Results for films with (110) faces: density of states near the Fermi level and surface energy

We calculated the density of states near the Fermi level and surface energy of 10 films with (110) faces. The calculations used PBE and were run in GPAW.

| crystal | crystal structure | film | DOS within 0.2 eV of the Fermi level (states/eV per atom) | surface energy (J/m²) |
|---|---|---|---|---|
| AlPt(110) | P4/mmm | 6.8 Å | 0.4 | 0.920 |
| LuAu(110) | CsCl type | 10.0 Å | 0.7 | 1.057 |
| CoRh(110) | P4/mmm | 7.5 Å | 1.6 | 2.334 |
| NiRu(110) | P4/mmm | 12.8 Å | 1.6 | 2.502 |
| BaSi2(110) | I4_1/amd | 6.6 Å | 0.4 | 0.529 |
| CsRb(110) | CsCl type | 16.3 Å | 1.0 | 0.072 |
| CoNiSi2(110) | Pmc2_1 | 11.0 Å | 0.5 | 1.748 |
| ZrC(110) | rock salt | 10.0 Å | 0.3 | 3.235 |
| TiMoSi4(110) | F222 | 8.2 Å | 0.5 | 2.269 |
| LuSe(110) | rock salt | 11.9 Å | 0.5 | 0.728 |

Here the surface energy and the density of states near the Fermi level seem unrelated. Neither tracks the other in a clear way.